**Minimum optical phonon frequency, Debye temperature and shear modulus of crystals that contain germanium**

I ran PET-MAD-S 1.6 calculations in UPET for 9 crystals that contain germanium and collected their minimum optical phonon frequency, Debye temperature and shear modulus in the table below.

| crystal | structure | min. optical phonon at Γ (cm⁻¹) | elastic Debye temperature (K) | shear modulus (GPa) |
|---|---|---|---|---|
| CaGe6N8 | Imm2 | 52.0 | 488 | 60 |
| Ti2Pt2SiGe | R3m | 82.9 | 348 | 69 |
| BeAg2GeS4 | I-42m | 48.6 | 301 | 27 |
| Sc2GeTe | R-3m | 111.2 | 352 | 48 |
| PtGe4Te3Se2 | Cm | 37.6 | 152 | 12 |
| Ta2GeC | R-3m | 88.4 | 309 | 66 |
| MoGeO2 | R-3m | 94.3 | 428 | 61 |
| Si11Ge | Cm | 101.4 | 555 | 55 |
| Si4GeC | Imm2 | 124.8 | 585 | 67 |

Of all entries, Si4GeC shows the highest minimum optical phonon frequency (124.8 cm⁻¹), while PtGe4Te3Se2 shows the lowest minimum optical phonon frequency (37.6 cm⁻¹). I see a tendency for the Debye temperature to follow the minimum optical phonon frequency: where the minimum optical phonon frequency is higher, the Debye temperature is mostly higher too. One exception is Sc2GeTe: its minimum optical phonon frequency is higher than that of CaGe6N8 (111.2 cm⁻¹ against 52.0 cm⁻¹), yet its Debye temperature is lower (352 K against 488 K). The 3 crystals that contain silicon have a mean minimum optical phonon frequency of 103.0 cm⁻¹. For the others the mean is 72.0 cm⁻¹. These calculations do not show whether all of these crystals can be made. Some of them exist only on paper.